# A table of densities of states near the Fermi level for crystals of four elements

Using BLYP in VASP, we calculated the densities of states near the Fermi level of 13 crystals of four elements, and the results are listed below. The geometries come from an earlier relaxation with PBE. Mean atomic mass needs no calculation of the crystal. It is fixed by the formula.

| crystal | DOS within 0.2 eV of the Fermi level (states/eV per atom) | mean atomic mass (u) |
|---|---|---|
| Cd2BiAsTe6 (P31m) | 0.588 | 127.4 |
| Cd2BiPTe6 (P31m) | 0.530 | 123.0 |
| FeNiPdPt (Pmmm) | 0.956 | 104.0 |
| TaBiSe2O2 (Cmmm) | 0.370 | 96.6 |
| Ni2CuAg3Sn2 (P-4m2) | 0.443 | 92.7 |
| BiSbSe2O2 (Cmmm) | 0.489 | 86.8 |
| WMoSi2Ge2 (Cmmm) | 0.165 | 80.2 |
| Cs2AuPtF6 (Fm-3m) | 0.183 | 77.2 |
| Cs2AuPdF6 (Fm-3m) | 0.318 | 68.3 |
| TiNbPb2O6 (P4/mmm) | 0.272 | 65.1 |
| SrZrAl2Ge2 (Imm2) | 0.272 | 63.0 |
| Al4NiCu2Pt (Pmm2) | 0.245 | 61.1 |
| Lu2ZrCoO6 (Fm-3m) | 0.330 | 59.6 |

A higher density of states near the Fermi level mostly comes with a higher mean atomic mass in this table, though not in every case. Exceptions exist. Take Lu2ZrCoO6: its density of states near the Fermi level, 0.330 states/eV per atom, is higher than that of WMoSi2Ge2, 0.165 states/eV per atom. Yet its mean atomic mass, 59.6 u, is lower than that of WMoSi2Ge2, 80.2 u. The highest density of states near the Fermi level in the table belongs to FeNiPdPt (0.956 states/eV per atom). The lowest density of states near the Fermi level belongs to WMoSi2Ge2 (0.165 states/eV per atom). Of the crystals listed, 3 contain nickel. Their mean density of states near the Fermi level is 0.548 states/eV per atom, while the others have a mean of 0.352 states/eV per atom.